### Point defects in crystals that contain silicon: defect formation energy and maximum shift of a host atom

Using GPAW with LDA, the defect formation energy and maximum shift of a host atom were calculated for 9 point defects in crystals that contain silicon. The table below shows what came out.

| crystal | crystal structure | defect | defect formation energy (eV) | max. shift of a host atom (Å) |
|---|---|---|---|---|
| Si2Ge | P3m1 | Si vacancy (site 5 of 8), cell of 47 atoms | 2.97 | 1.8 |
| Si9Ge3N16 | P1 | Si vacancy (site 8 of 9), cell of 27 atoms | 10.01 | 1.1 |
| Si3As4 | P-43m | Si vacancy, cell of 27 atoms | 1.12 | 0.8 |
| Si3Ge2C | P3m1 | Ge vacancy (site 1 of 2), cell of 23 atoms | 1.69 | 0.5 |
| Si9Ge | R3m | Si vacancy (site 4 of 9), cell of 29 atoms | 3.47 | 0.5 |
| ZnSiAsP | R3m | As-on-Zn antisite, cell of 28 atoms | 2.00 | 0.2 |
| CrCo2Si | Heusler | Co vacancy, cell of 31 atoms | 0.72 | 0.2 |
| SiC | zinc blende | F interstitial, cell of 55 atoms | 1.98 | 0.1 |
| Ta2Si | I4/mcm | Si vacancy, cell of 23 atoms | 3.57 | 0.1 |

The maximum shift of a host atom and the defect formation energy show no clear connection in these results. It helps to compare groups. Among the 4 crystals that contain germanium, the maximum shift of a host atom averages 1.0 Å, whereas the remaining crystals average 0.3 Å. The defects here are neutral, and their energies are given for atoms exchanged with the pure elements.